We calculated the defect formation energy and gap between filled and empty levels of 14 point defects in crystals that contain oxygen with PBE, using Quantum ESPRESSO 7.5, and collect the results here.

| crystal | crystal structure | defect | defect formation energy (eV) | gap between filled and empty levels (eV) |
|---|---|---|---|---|
| Mg2SiGeO6 | R3 | Ge vacancy, cell of 39 atoms | 9.9 | 0.000 |
| LuTaO4 | C2/c | O vacancy (4-fold site), cell of 23 atoms | 5.9 | 1.254 |
| Y2TaNbO8 | P2 | Nb-on-Y antisite (site 2 of 2), cell of 24 atoms | 5.4 | 0.000 |
| Mg2ZnO3 | C2/m | O vacancy (site 1 of 2), cell of 35 atoms | 5.3 | 2.272 |
| Li2V3MnO8 | R3m | O vacancy (next to 1 Mn and 3 V), cell of 27 atoms | 4.8 | 0.127 |
| Mg2Zn3CdO6 | Cm | O vacancy (site 6 of 6), cell of 23 atoms | 4.3 | 0.745 |
| AlInCdO4 | R3m | O vacancy (site 2 of 4), cell of 27 atoms | 4.0 | 0.033 |
| TiSnPb2O6 | Pmm2 | O vacancy (site 4 of 5), cell of 29 atoms | 2.9 | 1.603 |
| Ga4GeO8 | C2/m | O interstitial, cell of 27 atoms | 2.2 | 1.455 |
| LiSiNO | Pca2_1 | O interstitial, cell of 33 atoms | 1.4 | 4.579 |
| MgZnSiO4 | Imma | Si-on-Zn antisite, cell of 28 atoms | 1.0 | 1.710 |
| HfO2 | P4_2/nmc | O vacancy, cell of 23 atoms | 0.9 | 1.431 |
| PbSbBrO2 | I4mm | Pb-on-Sb antisite, cell of 25 atoms | 0.3 | 0.000 |
| CaV2O6 | C2/m | Ca interstitial, cell of 28 atoms | -3.3 | 0.000 |

We see no clear trend linking the defect formation energy to the gap between filled and empty levels in this set. The defect formation energy of the Nb-on-Y antisite in Y2TaNbO8 (5.4 eV) is close to that of the O vacancy in Mg2ZnO3 (5.3 eV), yet their gap between filled and empty levels differs clearly, at 0.000 eV and 2.272 eV. In this table, the Ge vacancy in Mg2SiGeO6 has the highest defect formation energy, at 9.9 eV, and the Ca interstitial in CaV2O6 the lowest, at -3.3 eV.